For 10 crystals of three elements I ran LAK calculations in VASP 6.6.1. The table shows the resulting net spin moment per atom, degree of spin polarisation near the Fermi level and density of states near the Fermi level. I took the crystal structures from an earlier relaxation with rev-vdW-DF2 and did not relax them again. The mean atomic mass column comes straight from the chemical formula, not from the calculations.

| crystal | structure | net moment per atom (μB) | mean atomic mass (u) | degree of spin polarisation (%) | DOS within 0.2 eV of the Fermi level (states/eV per atom) |
|---|---|---|---|---|---|
| ReWSe4 | P-6m2 | 0.167 | 114 | 99.75 | 0.3 |
| ReMoS4 | P-6m2 | 0.168 | 68 | 96.99 | 0.3 |
| VPtS4 | P2/m | 0.176 | 62 | 71.80 | 0.4 |
| Re2Te3Se | P3m1 | 0.333 | 139 | 95.58 | 0.3 |
| CrPtS4 | P2/m | 0.432 | 63 | 18.67 | 0.4 |
| TaFeTe4 | P2/m | 0.442 | 125 | 13.00 | 0.5 |
| TaCrTe4 | P2/m | 0.464 | 124 | 16.04 | 0.2 |
| V2TeSe2 | R3m | 0.812 | 77 | 92.70 | 0.9 |
| CrFeI4 | Cm | 1.322 | 103 | 49.52 | 0.6 |
| CrFeBr4 | Cm | 1.330 | 71 | 57.60 | 0.6 |

Crystals with a larger net spin moment per atom mostly have a higher density of states near the Fermi level as well, though not in every case. It doesn't hold for every pair. For TaCrTe4 I get a net spin moment per atom of 0.464 μB and a density of states near the Fermi level of 0.2 states/eV per atom, for VPtS4 a net spin moment per atom of 0.176 μB and a density of states near the Fermi level of 0.4 states/eV per atom, so TaCrTe4 has the larger net spin moment per atom but its density of states near the Fermi level is lower. I get a mean net spin moment per atom of 1.031 μB for the 3 crystals that contain iron and 0.365 μB for all others.